Crystals of space group Fm-3m: Fermi velocity and maximum atomic spin moment

The values of Fermi velocity and maximum atomic spin moment in the table come from r2SCAN calculations in VASP on 12 crystals of space group Fm-3m.

| crystal | mean Fermi velocity (×10⁵ m/s) | max. spin moment of an atom (μB) |
|---|---|---|
| Ni3Pd | 3.6 | 0.770 |
| Cu3Ru | 2.6 | 1.520 |
| Ru3Si | 2.7 | 1.708 |
| CoCu3 | 7.5 | 1.917 |
| Fe3Si | 4.1 | 2.610 |
| GaFe3 | 2.9 | 2.666 |
| Fe3Sn | 3.0 | 2.791 |
| TaFe3 | 4.3 | 2.793 |
| Fe3Pb | 2.8 | 2.858 |
| FeCu3 | 5.1 | 3.086 |
| FeNi3 | 2.6 | 3.097 |
| FeAg3 | 4.5 | 3.217 |

Across the table, the maximum atomic spin moment gives no clear guide to the Fermi velocity.